The table below lists the volume per atom, formation energy and density of 10 crystals of space group Cmcm that contain copper. All values were calculated with PET-OMAD-S in UPET 0.3.1.

| crystal | volume per atom (Å³) | formation energy (eV/atom) | density (g/cm³) |
|---|---|---|---|
| RbCuS2 | 30.869 | -0.5599 | 2.866 |
| CsCuS2 | 33.691 | -0.5905 | 3.211 |
| KY2CuS4 | 21.955 | -1.7289 | 3.864 |
| NaY2CuS4 | 20.917 | -1.6790 | 3.896 |
| ScCu | 17.030 | -0.2390 | 5.290 |
| CuAgS | 17.618 | -0.1024 | 6.393 |
| TiCu2 | 12.845 | -0.1196 | 7.539 |
| Cu2AgSn | 15.286 | 0.0186 | 9.605 |
| Cu2AuPdSn2 | 16.951 | -0.2032 | 10.905 |
| Cu2AuSn | 15.506 | -0.0465 | 11.854 |

In most cases, a higher density goes together with a smaller volume per atom. Cu2AuPdSn2 is an exception to this trend: its density is higher than that of TiCu2 (10.905 g/cm³ against 7.539 g/cm³), yet its volume per atom is larger (16.951 Å³ against 12.845 Å³). The mean atomic mass is 111.3 u for Cu2AuPdSn2 and 58.3 u for TiCu2. Since density is mean atomic mass over volume per atom, this heavier average makes Cu2AuPdSn2 the denser crystal even though its atoms take up more room.